**Computed mean nearest-neighbour distance and work function for a set of films with (0001) faces**

For 14 films with (0001) faces we collect here the mean nearest-neighbour distance and work function, obtained from calculations with PBEsol in GPAW.

```
crystal        crystal structure                     film  mean nearest-neighbour distance (Å)  work function (eV)
Ga13C2(0001)                R-3m                   11.9 Å                                2.162               3.791
TaMo4(0001)                    –  14 Å, Mo at the surface                                2.621               4.059
ReW4(0001)                  R-3m                   13.6 Å                                2.617               4.064
In3Ni2(0001)               P-3m1                   10.5 Å                                2.617               4.167
VSi2(0001)                P6_222                    8.4 Å                                2.469               4.191
TaNbGe4(0001)                  –   9 Å, Nb at the surface                                2.630               4.251
WSi2(0001)                P6_222                    6.6 Å                                2.520               4.389
TaGe2(0001)               P6_222                    6.7 Å                                2.653               4.394
Ti(0001)                     hcp                   20.9 Å                                2.784               4.519
HfCu2P2(0001)              P-3m1                   12.1 Å                                2.318               4.559
Ag(0001)                P6_3/mmc                   16.3 Å                                2.858               4.681
Cu(0001)                     hcp                    6.2 Å                                2.512               4.854
TaCo3(0001)                 R-3m                    4.1 Å                                2.427               4.865
NiSi2(0001)            CdI2 type                    5.3 Å                                2.426               5.204
```

The mean nearest-neighbour distance does not follow the work function in any recognisable way across this set.